### Distance to the site's neighbours, substitution energy, change in volume per atom and density of states near the Fermi level for a set of gold-doped crystals

For 7 gold-doped crystals, the distance to the site's neighbours, substitution energy, change in volume per atom and density of states near the Fermi level were calculated with PBEsol, using VASP 6.6.1, and the results are collected in the following table.

<table>
<tr><th>crystal</th><th>crystal structure</th><th>defect</th><th>mean distance to neighbours (Å)</th><th>substitution energy (eV)</th><th>change in volume (%)</th><th>DOS within 0.4 eV of the Fermi level (states/eV per atom)</th></tr>
<tr><td>ZrTi2PtSi4</td><td>Pm</td><td>Au-doped, cell of 32 atoms</td><td>2.6894</td><td>1.27</td><td>1.6</td><td>0.584</td></tr>
<tr><td>Mg</td><td>fcc</td><td>Au-doped, cell of 27 atoms</td><td>3.0656</td><td>-1.03</td><td>-2.9</td><td>0.467</td></tr>
<tr><td>Li</td><td>R-3m</td><td>Au-doped, cell of 48 atoms</td><td>2.8467</td><td>-1.35</td><td>-2.9</td><td>0.459</td></tr>
<tr><td>ZrCuSi2</td><td>P4/nmm</td><td>Au-doped, cell of 32 atoms</td><td>2.5703</td><td>0.34</td><td>1.3</td><td>0.373</td></tr>
<tr><td>PtSn</td><td>NiAs type</td><td>Au-doped, cell of 32 atoms</td><td>2.7883</td><td>0.92</td><td>0.7</td><td>0.367</td></tr>
<tr><td>In3Ni2</td><td>P-3m1</td><td>Au-doped, cell of 30 atoms</td><td>2.8362</td><td>0.24</td><td>1.9</td><td>0.329</td></tr>
<tr><td>Al6NiPt3</td><td>P3m1</td><td>Au-doped, cell of 30 atoms</td><td>2.7421</td><td>1.35</td><td>0.7</td><td>0.210</td></tr>
</table>

Au-doped Al6NiPt3 stands at the upper end of the range, with a substitution energy of 1.35 eV, and Au-doped Li at the lower end, with -1.35 eV. A larger distance to the site's neighbours is, for the most part, accompanied by a lower substitution energy. Au-doped Al6NiPt3 departs from this trend. Its distance to the site's neighbours is larger than that of Au-doped ZrCuSi2 (2.7421 Å against 2.5703 Å), yet its substitution energy is higher (1.35 eV against 0.34 eV).

Defect energies are reported for neutral defects, with atoms exchanged against the pure elements.